## Computed maximum gap near the Fermi level and distance to the site's neighbours for point defects in crystals that contain germanium

Below are r2SCAN+D3(BJ) values of maximum gap near the Fermi level and distance to the site's neighbours for 13 point defects in crystals that contain germanium, all calculated with the unnamed plane-wave code.

<table>
<tr><th>crystal</th><th>crystal structure</th><th>defect</th><th>max. gap near the Fermi level (eV)</th><th>mean distance to neighbours (Å)</th></tr>
<tr><td>MgGeO3</td><td>R-3</td><td>S-doped, cell of 40 atoms</td><td>3.90</td><td>2.2443</td></tr>
<tr><td>GeO2</td><td>P3_121</td><td>F-doped, cell of 27 atoms</td><td>2.93</td><td>2.0954</td></tr>
<tr><td>Si7GeC8</td><td>R3m</td><td>12.5% N</td><td>1.09</td><td>1.9102</td></tr>
<tr><td>ZnGeAs2</td><td>I-42d</td><td>Ga-doped, cell of 40 atoms</td><td>0.75</td><td>2.4287</td></tr>
<tr><td>ZnGeN2</td><td>Pna2_1</td><td>F-doped, cell of 32 atoms</td><td>2.43</td><td>2.2126</td></tr>
<tr><td>SiGeSn2O8</td><td>Imm2</td><td>In-doped, cell of 48 atoms</td><td>2.65</td><td>2.0940</td></tr>
<tr><td>Hf3Ge3N8</td><td>Imm2</td><td>C-doped, cell of 28 atoms</td><td>0.61</td><td>2.1484</td></tr>
<tr><td>ZrGeTe4</td><td>Cmc2_1</td><td>Bi-doped, cell of 36 atoms</td><td>0.28</td><td>3.0198</td></tr>
<tr><td>ZnCu2GeS4</td><td>Pmn2_1</td><td>25% Ga</td><td>0.57</td><td>2.2940</td></tr>
<tr><td>Ge3N4</td><td>P31c</td><td>B-doped, cell of 28 atoms</td><td>2.66</td><td>1.6040</td></tr>
<tr><td>Ge</td><td>diamond</td><td>Ta-doped, cell of 32 atoms</td><td>0.35</td><td>2.5213</td></tr>
<tr><td>GeSe2</td><td>I-42d</td><td>Bi-doped, cell of 48 atoms</td><td>1.00</td><td>2.7192</td></tr>
<tr><td>GeS2</td><td>Ibam</td><td>Al-doped, cell of 36 atoms</td><td>2.13</td><td>2.2558</td></tr>
</table>

S-doped MgGeO3 has the largest maximum gap near the Fermi level (3.90 eV) and Bi-doped ZrGeTe4 the smallest maximum gap near the Fermi level (0.28 eV). Across the table, a larger distance to the site's neighbours generally occurs with a smaller maximum gap near the Fermi level. The trend does not hold for S-doped MgGeO3 and Si7GeC8 with 12.5% N, among others: S-doped MgGeO3 has the larger distance to the site's neighbours of the two (2.2443 Å against 1.9102 Å) but a larger maximum gap near the Fermi level (3.90 eV against 1.09 eV). A further departure occurs for Bi-doped GeSe2 and ZnCu2GeS4 with 25% Ga: although Bi-doped GeSe2 has a larger distance to the site's neighbours (2.7192 Å versus 2.2940 Å), its maximum gap near the Fermi level (1.00 eV) is larger than that of ZnCu2GeS4 with 25% Ga (0.57 eV). A mean maximum gap near the Fermi level of 3.16 eV holds for the 3 crystals that contain oxygen, compared with 1.19 eV for the remaining ones.